For this report I calculated the band gap, density and mean nearest-neighbour distance of 12 crystals that contain aluminium with r2SCAN+rVV10, using the unnamed plane-wave code, and the results are collected in the table. The column with the mean atomic mass only depends on the formula, so it is not a calculated result.

```
crystal       structure  band gap (eV)  density (g/cm³)  mean atomic mass (u)  mean nearest-neighbour distance (Å)
La2ScAlO6          C2/m            4.4              6.2                  44.6                               2.0203
CaZrAl2O6           R32            4.2              4.8                  28.1                               1.9284
BaZrAl2O6           R32            3.5              5.8                  37.9                               1.9909
AlCuRu2         Heusler            0.0              9.4                  73.2                               2.5567
ZrAl2PbO6           R32            2.4              7.2                  44.8                               1.9679
AlCuPt2          I4/mmm            0.0             14.6                 120.2                               2.6291
TiAlCoRu          F-43m            0.2              7.6                  58.7                               2.5560
AlB2N3            P-6m2            0.3              2.4                  15.1                               1.5871
AlCuPd2          I4/mmm            0.0              9.4                  75.8                               2.6101
Al2Co      antifluorite            0.0              4.3                  37.6                               2.4265
SrZrAl2O6           R32            4.0              5.4                  32.9                               1.9529
ScAl3C3        P6_3/mmc            0.3              3.3                  23.1                               2.0587
```

In general I found that a larger mean nearest-neighbour distance goes together with a smaller band gap, but not in every case. An example that breaks the pattern is La2ScAlO6 compared with AlB2N3. Its mean nearest-neighbour distance (2.0203 Å) is larger than that of AlB2N3 (1.5871 Å), and still its band gap (4.4 eV) is larger than the 0.3 eV of AlB2N3. La2ScAlO6 and ScAl3C3 have nearly the same mean nearest-neighbour distance (2.0203 Å and 2.0587 Å), but their band gaps are clearly different, at 4.4 eV and 0.3 eV. The band gap decreases steadily through the series CaZrAl2O6 4.2 eV, SrZrAl2O6 4.0 eV, BaZrAl2O6 3.5 eV, in which one element is swapped for the next heavier one in the same group.